The table below collects the change in volume per atom, density of states near the Fermi level, distance to the site's neighbours and substitution energy of 16 cadmium-doped crystals, all of them calculated with PBEsol in VASP.

\begin{tabular}{lrrrrrr}
\hline
crystal & crystal structure & defect & change in volume (\%) & DOS within 0.4 eV of the Fermi level (states/eV per atom) & mean distance to neighbours (Å) & substitution energy (eV) \\
\hline
Al2CuRu & P4/mmm & Cd-doped, cell of 32 atoms & 1.5 & 0.4 & 2.6519 & 1.7 \\
AlMoB & Cmcm & Cd-doped, cell of 30 atoms & 1.6 & 0.2 & 2.4748 & 1.6 \\
AlCoCu & half-Heusler & Cd-doped, cell of 24 atoms & 1.7 & 1.1 & 2.4516 & 1.4 \\
ZnAl4Ni & I422 & Cd-doped, cell of 24 atoms & 2.7 & 0.4 & 2.6347 & 1.2 \\
TiSb2 & I4/mcm & Cd-doped, cell of 24 atoms & 0.0 & 0.6 & 2.9721 & 1.2 \\
Al4CuPt & P4/mmm & Cd-doped, cell of 24 atoms & 3.1 & 0.3 & 2.7033 & 1.1 \\
NbAlWC & P6\_3mc & Cd-doped, cell of 32 atoms & 1.2 & 0.4 & 2.9653 & 0.9 \\
TiAl6Mo & C2/m & Cd-doped, cell of 24 atoms & 1.4 & 0.3 & 2.8224 & 0.9 \\
La2Al6AgAu & P4mm & Cd-doped, cell of 30 atoms & 0.9 & 0.3 & 2.7218 & 0.6 \\
Li2Si & R-3m & Cd-doped, cell of 24 atoms & 0.2 & 0.2 & 2.8835 & 0.3 \\
LaMgNi4 & F-43m & Cd-doped, cell of 24 atoms & 0.5 & 0.9 & 2.9587 & 0.2 \\
In & I4/mmm & Cd-doped, cell of 27 atoms & -0.8 & 0.4 & 3.2793 & 0.1 \\
Li5In4 & P-3m1 & Cd-doped, cell of 36 atoms & -0.3 & 0.2 & 3.0747 & 0.1 \\
Al2GaInSb4 & P222 & Cd-doped, cell of 32 atoms & 0.4 & 0.4 & 3.1112 & -0.1 \\
NaCu2 & cubic Laves & Cd-doped, cell of 24 atoms & 3.3 & 0.3 & 2.6433 & -0.2 \\
Mg2Sc & P6\_3/mmc & Cd-doped, cell of 24 atoms & -0.8 & 1.0 & 3.1709 & -0.3 \\
\hline
\end{tabular}

The 4 crystals that contain copper have a mean change in volume per atom of 2.4 %, whereas the others average 0.6 %. A tendency can be seen between the two properties, in that a larger change in volume per atom usually comes with a smaller distance to the site's neighbours. Compare Cd-doped Al4CuPt and Cd-doped AlMoB. Although the change in volume per atom of Cd-doped Al4CuPt is larger (3.1 % against 1.6 %), its distance to the site's neighbours (2.7033 Å) is larger than the 2.4748 Å of Cd-doped AlMoB.

The defect energies assume neutral defects and atoms exchanged with the pure elements.